Results for crystals of three elements: minimum optical phonon frequency, density, bulk modulus and elastic constant C44

Below are the minimum optical phonon frequency, density, bulk modulus and elastic constant C44 of 11 crystals of three elements. All values were calculated with PET-MAD-S 1.6 in UPET 0.3.1.

\begin{tabular}{lrrrr}
\hline
crystal & min. optical phonon at Γ (cm⁻¹) & density (g/cm³) & bulk modulus (GPa) & C44 (GPa) \\
\hline
TaMoC2 (P-6m2) & 149.3 & 11.4 & 252 & 122.69 \\
Al2PtRu (P4/mmm) & 139.1 & 10.6 & 194 & 122.39 \\
TaRuGe (P4/nmm) & 95.1 & 12.3 & 179 & 91.12 \\
NaTlF4 (R-3m) & 103.8 & 6.3 & 65 & 29.42 \\
Ni2SO (P4/mmm) & 48.2 & 6.3 & 166 & 39.71 \\
Cu4AgSn (F-43m) & 64.5 & 9.4 & 113 & 46.62 \\
Ba3PtO4 (I4/mmm) & -29.3 & 7.7 & 92 & 6.61 \\
Al5In3P8 (P3m1) & 34.2 & 3.4 & 75 & 32.41 \\
WMoB4 (R3m) & 154.6 & 9.8 & 255 & 199.34 \\
W3MoSe12 (P4/mmm) & -69.5 & 5.7 & 78 & 8.94 \\
ZrSi4C5 (I-4) & 239.6 & 3.8 & 199 & 134.86 \\
\hline
\end{tabular}

At the top of the range in elastic constant C44 stood WMoB4 with 199.34 GPa, and at the bottom Ba3PtO4 with 6.61 GPa. Where the bulk modulus was higher, the elastic constant C44 was usually higher too. This did not hold for Ba3PtO4 and NaTlF4. Ba3PtO4 had a higher bulk modulus (92 GPa, against 65 GPa for NaTlF4), and yet its elastic constant C44 was lower: 6.61 GPa against 29.42 GPa.

Any negative value in the table of phonon frequencies represented an imaginary frequency and showed that the structure was unstable in this form.